I ran vdW-DF-cx calculations in SIESTA for 9 point defects in crystals that contain oxygen, and the table gives the resulting change in volume per atom and density of states near the Fermi level.

```
crystal    crystal structure                      defect  change in volume (%)  DOS within 0.4 eV of the Fermi level (states/eV per atom)
GaAgSO                  Pmm2                      25% Cl                   1.0                                                      0.141
SnO                   P4/nmm                      25% Sb                  -5.3                                                      0.231
LiInO                 P4/mmm   N-doped, cell of 24 atoms                   1.0                                                      0.238
LiO8                    C2/m   N-doped, cell of 36 atoms                   1.2                                                      0.264
Ba2TiRuO6             P4/mmm                     8.33% H                   1.3                                                      0.334
TaIrO4                Pmn2_1   V-doped, cell of 24 atoms                  -1.4                                                      0.362
Ir3WO8                  Cmmm  As-doped, cell of 24 atoms                   5.4                                                      0.402
IrO2                P4_2/mnm  Ca-doped, cell of 24 atoms                   3.7                                                      0.529
ZnCuO2                   R3m                    14.3% In                   2.8                                                      0.585
```

At the upper end of the density of states near the Fermi level values is ZnCuO2 with 14.3% In with 0.585 states/eV per atom. At the lower end is GaAgSO with 25% Cl with 0.141 states/eV per atom. There is a general tendency for the change in volume per atom to be larger in crystals whose density of states near the Fermi level is higher, with some departures. One departure from the trend: V-doped TaIrO4 has a higher density of states near the Fermi level than N-doped LiO8 (0.362 states/eV per atom versus 0.264 states/eV per atom), while its change in volume per atom is smaller (-1.4 % versus 1.2 %).